Each of the 10 crystals that contain ruthenium below is given with its density of states near the Fermi level and formation energy. These were calculated with PBE in VASP 6.6.1.

```
crystal,DOS within 0.2 eV of the Fermi level (states/eV per atom),formation energy (eV/atom)
CaRu2PbO6 (Imm2),0.6,-1.3880
TaAl2Ru3 (P4/mmm),0.4,-0.6598
CoRuSi2 (P4mm),0.6,-0.4337
CoIrRuSi6 (Imm2),0.3,-0.4298
FeRuP (Amm2),0.9,-0.3951
Ru6WMo (P-6m2),1.0,-0.0604
PtRu5 (P-6m2),1.0,0.0076
Al5Co3Ru2 (P-6m2),0.8,0.0450
Ni3Ru4 (C2/m),1.1,0.0810
NbAgRu2 (Heusler),1.3,0.1946
```

At 1.3 states/eV per atom, the density of states near the Fermi level of NbAgRu2 is the highest here. The density of states near the Fermi level of CoIrRuSi6, 0.3 states/eV per atom, is the lowest. Where the formation energy is higher, the density of states near the Fermi level is mostly higher as well. CoIrRuSi6 and CaRu2PbO6 go against this. The formation energy of CoIrRuSi6 is higher, −0.4298 eV/atom against −1.3880 eV/atom. Yet its density of states near the Fermi level is lower, 0.3 states/eV per atom against 0.6 states/eV per atom. The table can be split by whether the crystals contain cobalt. The 3 that do have a mean density of states near the Fermi level of 0.6 states/eV per atom. The others have a mean of 0.9 states/eV per atom.